## Minimum direct gaps across a set of crystals that contain barium

Using FLEUR MaX-R8.1 at the PBEsol level, we computed the minimum direct gaps of 15 crystals that contain barium. The table collects these results. Before the calculations, all structures were relaxed with a different method, r2SCAN. The mean atomic mass is included for comparison. It is taken from the formula and does not depend on the calculations.

```
crystal	mean atomic mass (u)	minimum direct gap (eV)
BaTiO3 (Amm2)	46.64	2.66
Ba2SiGeO6 (Fm-3m)	47.14	0.18
Ba2ZrTiO6 (Fm-3m)	50.97	2.34
Ba3MgNb2O9 (P-3m1)	51.07	3.03
BaNaHfNbO6 (F-43m)	52.77	2.44
BaSrZrSnO6 (F-43m)	53.09	4.23
Ba2ZrSnO6 (Fm-3m)	58.06	4.13
Ba2LaNbO6 (C2/m)	60.25	3.21
Ba2ZrHfO6 (P4/mmm)	64.04	3.40
BaCeO3 (cubic perovskite)	65.09	2.41
BaMg2As2 (P-3m1)	67.16	1.36
BaCl2 (Pnma)	69.41	4.90
Ba2TaBiO6 (C2/m)	76.06	2.50
Ba2NF (R-3m)	76.92	0.93
Ba2CdS3 (Pnma)	80.54	2.03
```

Of the crystals in the table, BaCl2 has the largest minimum direct gap, 4.90 eV, and Ba2SiGeO6 has the smallest, 0.18 eV. Sorting the crystals by mean atomic mass does not bring any order into the minimum direct gap. Although BaTiO3 and Ba2SiGeO6 agree closely in mean atomic mass (46.64 u and 47.14 u), the minimum direct gap of BaTiO3 is 2.66 eV and that of Ba2SiGeO6 is 0.18 eV.